## Table of maximum atomic spin moment and gap between filled and empty levels for point defects in crystals that contain sulfur

For 14 point defects in crystals that contain sulfur I computed the maximum atomic spin moment and gap between filled and empty levels with HSEsol. The calculations were carried out in VASP, and the table summarizes the results. The crystal structures were relaxed beforehand with r2SCAN.

| crystal | crystal structure | defect | max. spin moment of an atom (μB) | gap between filled and empty levels (eV) |
|---|---|---|---|---|
| Cr2CdS4 | spinel | 6.25% P | 3.134 | 0.00 |
| Li3NbS4 | P-43m | 25% As | 0.333 | 0.00 |
| Mg2SeS | P3m1 | Bi-doped, cell of 32 atoms | 0.380 | 0.00 |
| In2S3 | R-3c | Bi-doped, cell of 30 atoms | 0.283 | 0.00 |
| BiSbS3 | – | Pb-doped, sheet, cell of 20 atoms | 0.095 | 0.00 |
| CdHgSeS | R3m | Cd vacancy, cell of 27 atoms | 0.218 | 0.04 |
| ZrSeS | – | Se vacancy, sheet, cell of 35 atoms | 0.000 | 0.15 |
| InAgS2 | I-42d | In-on-Ag antisite, cell of 32 atoms | 0.001 | 0.16 |
| SnS2 | – | Sb-doped, sheet, cell of 36 atoms | 0.234 | 0.48 |
| Mg4ZnHgSe2S4 | Cm | Bi-doped, cell of 24 atoms | 0.487 | 0.71 |
| ZrPtSe2S2 | – | 12.5% I, sheet | 0.260 | 0.84 |
| Rb4MoS4 | P-43m | S vacancy, cell of 35 atoms | 1.961 | 0.92 |
| W2Mo2Se3S5 | – | 11.1% I, sheet | 0.777 | 1.12 |
| TlBS3 | P2_1/c | 25% Si | 0.240 | 1.13 |

The gaps between filled and empty levels and maximum atomic spin moments in the table do not vary together in any evident manner.